For 8 crystals of space group Amm2, density, minimum direct gap and volume per atom were calculated with PBE using the unnamed plane-wave code. The results are listed below. Mean atomic mass is taken from the formula and is not an output of the calculations.

| crystal | density (g/cm³) | mean atomic mass (u) | minimum direct gap (eV) | volume per atom (Å³) |
|---|---|---|---|---|
| ZrWO5 | 5.780 | 50.7 | 0.5 | 14.571 |
| K5LiS6 | 1.816 | 32.9 | 1.7 | 30.077 |
| Ga3InN4 | 6.161 | 47.5 | 0.7 | 12.803 |
| Na12CuAgAu2O8 | 3.663 | 40.4 | 1.5 | 18.310 |
| Na12CuAgHg2O8 | 3.615 | 40.7 | 0.6 | 18.690 |
| SnAs2H5CI3 | 3.105 | 55.5 | 1.1 | 29.697 |
| Na5LiS6 | 1.973 | 26.2 | 1.6 | 22.042 |
| Rb5LiS6 | 2.484 | 52.2 | 1.5 | 34.909 |

Values of density range from 1.816 g/cm³ for K5LiS6 to 6.161 g/cm³ for Ga3InN4. Crystals with a larger volume per atom mostly have a lower density.

SnAs2H5CI3 and Na5LiS6 run against this tendency. SnAs2H5CI3 has the larger volume per atom, 29.697 Å³ against 22.042 Å³, yet its density is higher: 3.105 g/cm³ against 1.973 g/cm³. With a mean atomic mass of 55.5 u against 26.2 u, the atoms of SnAs2H5CI3 are heavier than those of Na5LiS6. This more than compensates for its larger volume per atom and makes SnAs2H5CI3 the denser crystal. Density shows no steady trend down the group: Na5LiS6 1.973 g/cm³, K5LiS6 1.816 g/cm³, Rb5LiS6 2.484 g/cm³. Averaged over the 3 crystals that contain sulfur, density is 2.091 g/cm³. Over the other crystals it is 4.465 g/cm³.

Calculations like these say nothing about whether every crystal here can be made, and some are known only on paper.